We calculated the density, band gap, mean nearest-neighbour distance and lattice parameter c of 7 crystals of space group P4/nmm with revTPSS. The calculations were run in VASP. The results are in the table.

| crystal | density (g/cm³) | band gap (eV) | mean nearest-neighbour distance (Å) | c (Å) |
|---|---|---|---|---|
| SrGeN2 | 5.6 | 0.0 | 2.0489 | 7.74 |
| SrTiN2 | 4.6 | 0.8 | 2.0851 | 7.70 |
| PdRu | 12.3 | 0.0 | 2.6423 | 7.71 |
| NaMgBi | 4.9 | 0.3 | 3.0850 | 7.84 |
| KMgBi | 4.4 | 0.6 | 3.2292 | 8.46 |
| RbMgBi | 4.9 | 0.5 | 3.2676 | 8.77 |
| CsMgBi | 5.2 | 0.7 | 3.3069 | 9.14 |

We can follow one element down its group: NaMgBi 0.3 eV, KMgBi 0.6 eV, RbMgBi 0.5 eV, CsMgBi 0.7 eV. The band gap does not follow a single direction. Crystals with a higher density mostly have a smaller band gap. This is a trend, not a strict rule. An exception is CsMgBi. Its density is higher than that of NaMgBi, at 5.2 g/cm³ against 4.9 g/cm³. Its band gap is larger, though, at 0.7 eV against 0.3 eV.